# Elastic constant C12, mean nearest-neighbour distance and elastic constant C44 of crystals that contain indium

In this example we look at 6 crystals that contain indium. For each of them the table gives the elastic constant C12, mean nearest-neighbour distance and elastic constant C44, all calculated with PBEsol using SIESTA.

```
crystal       structure  C12 (GPa)  mean nearest-neighbour distance (Å)  C44 (GPa)
AlInO3             R-3c     203.27                                1.948      103.0
HfInAu     half-Heusler      98.91                                2.765       67.7
LiInAg6O4          R-3m      76.86                                2.023        1.3
InAgSn     half-Heusler      56.38                                2.920        1.5
GaInSe2          P4/mmm      53.59                                2.853       17.4
AlInBi2             R3m      28.36                                2.803       16.6
```

There is a clear inverse trend between the mean nearest-neighbour distance and the elastic constant C12. On the whole, the crystals with a larger mean nearest-neighbour distance show a lower elastic constant C12. An exception can be found in InAgSn and AlInBi2. With 2.920 Å, InAgSn has a larger mean nearest-neighbour distance than AlInBi2 with 2.803 Å, yet its elastic constant C12 (56.38 GPa) is higher than the elastic constant C12 of AlInBi2 (28.36 GPa). Looking only at the mean nearest-neighbour distance, we could hardly tell HfInAu (2.765 Å) from AlInBi2 (2.803 Å). Their elastic constant C12, on the other hand, is clearly different, with 98.91 GPa and 28.36 GPa. Reading down the column, we find that the mean nearest-neighbour distance is largest for InAgSn, at 2.920 Å, and smallest for AlInO3, at 1.948 Å.